### Computed density, effective electron mass and effective hole mass across crystals that contain calcium

The table lists the density, effective electron mass and effective hole mass of 10 crystals that contain calcium, calculated with r2SCAN+rVV10 in VASP. The column of mean atomic mass follows from composition alone.

| crystal | density (g/cm³) | electron mass (mₑ) | mean atomic mass (u) | hole mass (mₑ) |
|---|---|---|---|---|
| CaH2O2 (P-3m1) | 2.35 | 0.5 | 14.8 | 1.3 |
| Na2CaH2Cl2 (P4/mmm) | 1.63 | 0.6 | 22.7 | 1.2 |
| CaLi2GeO4 (I-42m) | 3.67 | 0.5 | 23.8 | 2.1 |
| CaCdC2O6 (R-3) | 3.84 | 0.8 | 27.3 | 2.0 |
| Ca2SO (P4/mmm) | 2.82 | 0.4 | 32.1 | 0.8 |
| Ca3PN (Pm-3m) | 2.64 | 0.3 | 33.0 | 0.3 |
| CaS (rock salt) | 2.62 | 0.4 | 36.1 | 0.5 |
| Ca3SbN (Pm-3m) | 3.74 | 0.2 | 51.2 | 0.2 |
| CaAg2S2 (P-3m1) | 5.20 | 0.2 | 64.0 | 0.5 |
| Ca3BiN (Pm-3m) | 4.89 | 0.2 | 68.6 | 0.2 |

In most cases, a larger effective hole mass goes with a larger effective electron mass. CaLi2GeO4 and Na2CaH2Cl2 run against this tendency: CaLi2GeO4 has the larger effective hole mass (2.1 mₑ against 1.2 mₑ), yet its effective electron mass is smaller (0.5 mₑ against 0.6 mₑ). The 3 crystals that contain nitrogen have a mean effective electron mass of 0.2 mₑ, the others one of 0.5 mₑ.

Some of these crystals exist only on paper, and calculations of this type do not tell whether all of them can be made.